Comparison of crystals that contain bismuth by bulk modulus, Poisson's ratio, Debye temperature and shear modulus

The 14 crystals that contain bismuth in the table were treated with PBE in VASP, and their bulk modulus, Poisson's ratio, Debye temperature and shear modulus are given as calculated.

\begin{tabular}{lrrrrr}
\hline
crystal & structure & bulk modulus (GPa) & Poisson's ratio & elastic Debye temperature (K) & shear modulus (GPa) \\
\hline
Sr6BiAsN2 & Fm-3m & 45.42 & 0.17 & 298.2 & 38 \\
Li2AgBi & Cmcm & 29.62 & 0.26 & 193.6 & 17 \\
AlGaBiP & Pmm2 & 52.43 & 0.26 & 262.3 & 29 \\
GaBi & zinc blende & 35.88 & 0.27 & 172.9 & 20 \\
BiAsO4 & Cmcm & 50.21 & 0.28 & 276.9 & 27 \\
AlInBiAs & Pmm2 & 43.38 & 0.28 & 207.8 & 22 \\
Na2BiSbO6 & R3 & 64.04 & 0.30 & 319.8 & 30 \\
LiScBi2O7 & C2 & 78.57 & 0.31 & 326.3 & 35 \\
LiMgBi & half-Heusler & 33.71 & 0.31 & 189.1 & 15 \\
NiBi2 & C2/m & 46.56 & 0.32 & 154.2 & 20 \\
LiTi2BiO6 & Pmm2 & 65.33 & 0.32 & 322.9 & 26 \\
FeRu2Bi & Heusler & 169.62 & 0.34 & 292.9 & 59 \\
NiPdBi2 & P-3m1 & 91.56 & 0.36 & 194.0 & 29 \\
HgSiBiN & P3m1 & 50.54 & 0.37 & 159.6 & 15 \\
\hline
\end{tabular}

FeRu2Bi has the highest bulk modulus in the table, at 169.62 GPa, and Li2AgBi the lowest, at 29.62 GPa. Crystals with a higher shear modulus tend to have a higher bulk modulus as well.

Compared with LiTi2BiO6, Sr6BiAsN2 has a higher shear modulus (38 GPa against 26 GPa) but a lower bulk modulus (45.42 GPa against 65.33 GPa), contrary to the trend. A further exception is AlInBiAs, which has a higher shear modulus than HgSiBiN (22 GPa against 15 GPa) but a lower bulk modulus (43.38 GPa against 50.54 GPa).